**Density of states near the Fermi level and work function of films with (10-10) faces**

Below are 10 films with (10-10) faces with their density of states near the Fermi level and work function. All values were calculated with r2SCAN+rVV10 using VASP. The crystal structures had been relaxed beforehand with PBE.

```
crystal          crystal structure    film  DOS within 0.2 eV of the Fermi level (states/eV per atom)  work function (eV)
ZrHf2CN2(10-10)              P-3m1   5.6 Å                                                        0.4                 4.0
Sc(10-10)                      hcp  17.2 Å                                                        1.8                 3.7
RuMoP(10-10)                 P-62m   5.2 Å                                                        1.1                 4.2
Al5Mo(10-10)                P6_322  12.8 Å                                                        0.3                 4.2
Ir(10-10)                      hcp  14.3 Å                                                        1.3                 5.6
MoN(10-10)                P6_3/mmc  12.4 Å                                                        0.5                 4.9
NiTe2(10-10)             CdI2 type  10.0 Å                                                        0.5                 4.9
CoPd(10-10)                   R-3m   6.2 Å                                                        0.9                 4.8
TiNbC2(10-10)                 R-3m   4.5 Å                                                        0.6                 4.3
Ti2CN(10-10)                  R-3m   4.4 Å                                                        0.7                 4.4
```

Sorting by density of states near the Fermi level does not bring the work function into any clear order. Of all the entries, Sc(10-10) has the highest density of states near the Fermi level, at 1.8 states/eV per atom. The lowest density of states near the Fermi level, 0.3 states/eV per atom, is found for Al5Mo(10-10).